Formation energy and density of crystals that contain hafnium

For 9 crystals that contain hafnium, the table gives the formation energy and density as calculated with optB88-vdW in SIESTA. The mean atomic mass requires no calculation beyond the formula.

```
crystal	formation energy (eV/atom)	density (g/cm³)	mean atomic mass (u)
HfZn (CsCl type)	-0.189	11.5	122
HfCoB (P-62m)	-0.708	11.6	83
Hf2Te2SeS (P3m1)	-1.268	7.4	121
Hf3P2S3 (P-62m)	-1.320	7.4	87
Hf3Nb3C2N4 (C2/m)	-1.527	10.7	75
Zr2HfMoN4 (Cm)	-1.561	8.9	64
HfSeS (P3m1)	-1.661	6.7	97
KLaHfTiO6 (Pm)	-3.644	6.3	50
KLaHf2O6 (Pmm2)	-3.738	7.5	63
```

In the table, HfZn has the highest formation energy, at -0.189 eV/atom, and KLaHf2O6 has the lowest formation energy, at -3.738 eV/atom. The formation energy and the mean atomic mass tend to rise together. An exception: HfCoB, with a higher formation energy than HfSeS (-0.708 eV/atom against -1.661 eV/atom), has a mean atomic mass of 83 u, which is lower than the 97 u of HfSeS.